## Calculated formation energy and lattice parameter a for crystals with the Heusler structure that contain lead

The table lists formation energy and lattice parameter a for 13 crystals with the Heusler structure that contain lead, calculated with PET-OMat-S in UPET 0.3.1.

```
crystal  formation energy (eV/atom)  a (Å)
LiSnPb2                       -0.11   7.62
Li2SnPb                       -0.32   7.03
CdCu2Pb                        0.23   6.68
VNi2Pb                         0.22   6.15
Ac2ZnPb                       -0.36   8.12
Ni2RuPb                        0.43   6.15
ZnNi2Pb                        0.10   6.19
VPd2Pb                        -0.01   6.55
Li2InPb                       -0.27   6.95
FeRu2Pb                        0.39   6.33
VCo2Pb                         0.29   6.14
CoAg2Pb                        0.48   6.73
Li2CdPb                       -0.27   6.86
```

The lattice parameter a tends to fall as the formation energy rises, with some exceptions. CoAg2Pb and VNi2Pb run against this: CoAg2Pb has the higher formation energy (0.48 eV/atom against 0.22 eV/atom), yet its lattice parameter a is larger, 6.73 Å against 6.15 Å. The formation energy spans -0.36 eV/atom (Ac2ZnPb) to 0.48 eV/atom (CoAg2Pb).